Results for crystals of the Cu3Au type: elastic constant C12 and lattice parameter a

Using MACE 0.3.16 with MACE-MPA-0, we computed the elastic constant C12 and lattice parameter a of 6 crystals of the Cu3Au type. The table gives the values.

```
crystal,C12 (GPa),a (Å)
Fe3Si,164,3.557
NbFe3,151,3.693
Cu3Ag,103,3.787
MnPd3,120,3.949
NiAu3,124,4.029
La3In,25,5.076
```

The elastic constant C12 ranged from 25 GPa for La3In to 164 GPa for Fe3Si. On the whole, the lattice parameter a tended to be smaller where the elastic constant C12 was higher. Comparing NiAu3 with Cu3Ag gave an exception. NiAu3 had a higher elastic constant C12, 124 GPa against 103 GPa, and still a lattice parameter a that was larger, 4.029 Å against 3.787 Å.